In this experiment 13 crystals of space group R3 were calculated with LDA in VASP 6.6.1, and their volume per atom and minimum direct gap are set out below.

\begin{tabular}{lrr}
\hline
crystal & volume per atom (Å³) & minimum direct gap (eV) \\
\hline
MgZnSi2O6 & 8.7 & 5.0 \\
ScAl5N6 & 10.8 & 4.1 \\
Al3InO6 & 9.3 & 3.9 \\
MgZnGe2O6 & 9.6 & 3.3 \\
ScAlGaInO6 & 10.3 & 3.3 \\
LaScAlInO6 & 11.4 & 3.0 \\
Na2TaNbO6 & 11.5 & 2.7 \\
MgZnSn2O6 & 11.1 & 2.2 \\
LiTa2AgO6 & 11.1 & 2.1 \\
AlGa2InS6 & 18.3 & 1.2 \\
NaTaNbCuO6 & 11.0 & 0.8 \\
Al2GaInSe6 & 21.3 & 0.4 \\
Ru4Si3Ge & 13.0 & 0.3 \\
\hline
\end{tabular}

No crystal in the table exceeds MgZnSi2O6 in minimum direct gap (5.0 eV), and none falls below Ru4Si3Ge (0.3 eV). On the whole, the volume per atom is smaller where the minimum direct gap is larger. Na2TaNbO6 and NaTaNbCuO6 do not fit the pattern. With 2.7 eV, Na2TaNbO6 has a larger minimum direct gap than NaTaNbCuO6 with 0.8 eV, yet the volume per atom of Na2TaNbO6 (11.5 Å³) is larger than that of NaTaNbCuO6 (11.0 Å³). Another exception is found for ScAl5N6 and MgZnGe2O6. The minimum direct gap of ScAl5N6 (4.1 eV) is larger than that of MgZnGe2O6 (3.3 eV), whereas the volume per atom of ScAl5N6, at 10.8 Å³, is larger than the 9.6 Å³ obtained for MgZnGe2O6. Down the group the minimum direct gap falls at each step: MgZnSi2O6 5.0 eV, MgZnGe2O6 3.3 eV, MgZnSn2O6 2.2 eV. Dividing the table by whether the crystals contain oxygen gives a mean minimum direct gap of 2.9 eV for the 9 that do and 1.5 eV for those that do not.

Whether all of these crystals can actually be made is not established by calculations of this kind, and some exist only as theoretical structures.